In this exercise we examine 7 point defects in crystals that contain selenium. The table reports their density of states near the Fermi level, distance to the site's neighbours and change in volume per atom, each calculated with r2SCAN as implemented in the unnamed plane-wave code.

| crystal | crystal structure | defect | DOS within 0.4 eV of the Fermi level (states/eV per atom) | mean distance to neighbours (Å) | change in volume (%) |
|---|---|---|---|---|---|
| Nb3Se4 | P6_3/m | Br-doped, cell of 42 atoms | 0.4 | 2.825 | 0.8 |
| In5CuSe8 | F-43m | Cd-doped, cell of 28 atoms | 0.3 | 2.785 | -0.1 |
| Y4TeSe2 | R-3m | 12.5% P | 0.6 | 2.762 | -0.3 |
| Sn5Se7 | C2/m | 10% Bi | 0.3 | 2.814 | -0.1 |
| Ni3Se4 | C2/m | 12.5% S | 0.6 | 2.382 | -1.9 |
| Cd3SeS2 | P-3m1 | 12.5% Bi | 0.2 | 2.918 | 4.0 |
| PdSe2 | Pa-3 | As-doped, cell of 24 atoms | 0.5 | 2.512 | -0.6 |

A general tendency may be observed here: the larger the distance to the site's neighbours, the larger, as a rule, the change in volume per atom. The largest change in volume per atom in the table belongs to Cd3SeS2 with 12.5% Bi (4.0 %), the smallest to Ni3Se4 with 12.5% S (-1.9 %).